For 9 crystals that contain cobalt I give here the maximum zone-centre phonon frequency without LO shift and formation energy. The values come from my own calculations with PET-OMat-S, run in UPET.

| crystal | structure | max. phonon at Γ, no LO shift (cm⁻¹) | formation energy (eV/atom) |
|---|---|---|---|
| FeCoPt2 | F-43m | 175.8 | 0.0278 |
| CoCu5Ag2 | P3m1 | 245.4 | 0.1637 |
| Co3Ni4Pd | P2/m | 265.0 | 0.0229 |
| Fe2Co3Ni3 | Pmmm | 276.1 | −0.0461 |
| Co2PdPtGe4 | Pm | 276.2 | −0.3056 |
| Fe4CoPd | Pm | 287.1 | 0.0277 |
| Sc2CoSiAs4 | P-6m2 | 337.1 | −0.1233 |
| Al5Co2NiIr2 | P2/m | 402.9 | −0.7433 |
| Ti2TaCoSi4 | Pmmm | 428.5 | −0.3560 |

The highest formation energy in the table belongs to CoCu5Ag2 (0.1637 eV/atom), the lowest to Al5Co2NiIr2 (−0.7433 eV/atom). On the whole, the maximum zone-centre phonon frequency without LO shift is lower where the formation energy is higher. The maximum zone-centre phonon frequency without LO shift of Fe4CoPd is higher than that of Fe2Co3Ni3 (287.1 cm⁻¹ against 276.1 cm⁻¹), even though Fe4CoPd has the higher formation energy (0.0277 eV/atom against −0.0461 eV/atom). The formation energy hardly differs between FeCoPt2 (0.0278 eV/atom) and Fe4CoPd (0.0277 eV/atom), yet the maximum zone-centre phonon frequency without LO shift does: 175.8 cm⁻¹ against 287.1 cm⁻¹. Not all of these crystals need be possible to make, and calculations of this kind cannot settle the question. Some exist only on paper.